### Calculated band gap and effective electron mass for crystals that contain tin

For 11 crystals that contain tin, the band gap and effective electron mass were calculated with SCAN in GPAW. The results are listed in the table below. Structural relaxation preceded the calculations and was done with r2SCAN. No calculation is involved in the mean atomic mass, which follows from the composition given by the formula.

```
crystal                    mean atomic mass (u)  band gap (eV)  electron mass (mₑ)
WSnO5 (I4mm)                                 55            2.6                1.37
Si3SnO8 (P3m1)                               28            3.9                0.79
Cs2SnF6 (Fm-3m)                              55            6.6                0.69
Hf2SnO6 (P-3m1)                              64            3.2                0.61
Cs2SnCl6 (Fm-3m)                             66            3.2                0.61
BaZr2SnO6 (I-42m)                            53            3.0                0.51
WSnO5 (Pmc2_1)                               55            1.0                0.44
Cs2SnBr6 (Fm-3m)                             96            1.8                0.42
SnPbO3 (cubic perovskite)                    75            2.2                0.27
SiSn3O8 (Immm)                               43            2.2                0.25
CsSnI3 (cubic perovskite)                   126            0.4                0.09
```

As a rule, a larger effective electron mass goes with a larger band gap, though not in every case. Compare WSnO5 (I4mm) (effective electron mass 1.37 mₑ, band gap 2.6 eV) with Hf2SnO6 (effective electron mass 0.61 mₑ, band gap 3.2 eV). The effective electron mass is larger for WSnO5 (I4mm), but the band gap is smaller, contrary to the tendency. Another exception is WSnO5 (Pmc2_1). Its effective electron mass of 0.44 mₑ is larger than the 0.25 mₑ of SiSn3O8, yet its band gap, 1.0 eV, is smaller than that of SiSn3O8 (2.2 eV).